**Results for films that contain carbon: electron affinity, ionisation energy and band gap**

Here we report calculated electron affinity, ionisation energy and band gap for 7 films that contain carbon. All values come from HSE06 calculations run in VASP 6.6.1. Structural relaxation was carried out separately, with r2SCAN, ahead of these calculations.

| crystal | crystal structure | film | electron affinity (eV) | ionisation energy (eV) | band gap (eV) |
|---|---|---|---|---|---|
| RbSrCO3F(11-20) | P-6m2 | 7.9 Å | 1.51 | 6.483 | 4.973 |
| YCN(010) | C2/m | 5.6 Å | 1.95 | 2.906 | 0.959 |
| SiC(10-10) | wurtzite | 16.0 Å, H-capped | 2.05 | 5.530 | 3.481 |
| TiSiC2(11-20) | P3m1 | 6.5 Å | 2.95 | 4.559 | 1.606 |
| Mg2C(110) | antifluorite | 11.5 Å | 3.12 | 4.302 | 1.184 |
| CaC2(001) | I4/mmm | 6.3 Å | 3.25 | 6.826 | 3.571 |
| CdCN2(10-10) | R-3m | 6.1 Å | 4.28 | 5.903 | 1.619 |

At the top end of the band gap values sits RbSrCO3F(11-20) with 4.973 eV. At the bottom end is YCN(010) with 0.959 eV. The ionisation energy and the band gap largely go together in this set: a higher ionisation energy usually comes with a larger band gap. One departure concerns CaC2(001) and RbSrCO3F(11-20). With 6.826 eV, CaC2(001) has a higher ionisation energy than RbSrCO3F(11-20) with 6.483 eV, but its band gap is smaller: 3.571 eV compared with 4.973 eV.